### Computed effective electron mass, band gap and effective hole mass across crystals that contain gallium

I run r2SCAN+rVV10 calculations in VASP for 13 crystals that contain gallium, and the table shows the resulting effective electron mass, band gap and effective hole mass. The geometries are those relaxed with r2SCAN+D3(BJ), a separate step with another method. No calculation goes into the mean atomic mass. The formula fixes it.

```
crystal           electron mass (mₑ)  mean atomic mass (u)  band gap (eV)  hole mass (mₑ)
GaIn3Te4 (Pm)                  0.118                 115.6           0.57            0.18
Ga2In4TeSe5 (Cm)               0.117                  93.4           0.70            0.23
GaInSe2 (P-3m1)                0.125                  85.6           0.91            0.25
GaIn3Se3S (P3m1)               0.133                  85.4           0.91            0.27
Ga3In5Se5S3 (Pm)               0.160                  79.6           1.06            0.30
Ga7InSe8 (P3m1)                0.138                  77.2           1.23            0.31
GaInSeS (R3m)                  0.152                  73.9           1.27            0.32
Ga6Te2Se3S (Cm)                0.202                  78.5           1.17            0.34
GaTlS2 (P-6m2)                 0.147                  84.6           0.71            0.34
Ga2SeS (C2/m)                  0.180                  62.6           1.65            0.38
Al3Ga5Se8 (P3m1)               0.561                  66.3           1.33            0.41
Al2GaTe3 (C2/m)                0.359                  84.4           1.63            0.48
GaB4As2N3 (Cm)                 0.526                  30.5           0.93            0.49
```

The effective hole mass is largest for GaB4As2N3, at 0.49 mₑ, and smallest for GaIn3Te4, at 0.18 mₑ. I see a tendency for the effective electron mass to be larger in crystals whose effective hole mass is larger. Against this tendency, GaTlS2 has a larger effective hole mass than Ga3In5Se5S3 (0.34 mₑ against 0.30 mₑ) and yet a smaller effective electron mass (0.147 mₑ against 0.160 mₑ).